This entry gives the calculated lattice parameter a and density for 9 crystals of the CsCl type, obtained with r2SCAN in VASP. The formula of each crystal fixes its mean atomic mass, so this column is not a calculated result.

| crystal | a (Å) | density (g/cm³) | mean atomic mass (u) |
|---|---|---|---|
| CoPb | 3.29 | 12.4 | 133 |
| CdAg | 3.35 | 9.8 | 110 |
| CoSn | 3.14 | 9.6 | 89 |
| MgIn | 3.57 | 5.1 | 70 |
| CoGe | 2.90 | 9.0 | 66 |
| GaFe | 2.94 | 8.2 | 63 |
| FeNi | 2.84 | 8.3 | 57 |
| VCu | 2.94 | 7.5 | 57 |
| MgO | 2.62 | 3.7 | 20 |

The table shows a tendency for the mean atomic mass to be higher when the density is higher. FeNi runs against this trend. Its density is higher than that of MgIn (8.3 g/cm³ against 5.1 g/cm³), yet its mean atomic mass is lower (57 u against 70 u).

More room per atom makes MgIn less dense than FeNi: the volume per atom is 22.8 Å³ for MgIn and 11.4 Å³ for FeNi, which more than offsets the heavier atoms of MgIn. In the series CoGe 9.0 g/cm³, CoSn 9.6 g/cm³, CoPb 12.4 g/cm³, one element moves down its group of the periodic table, and the density rises at each step.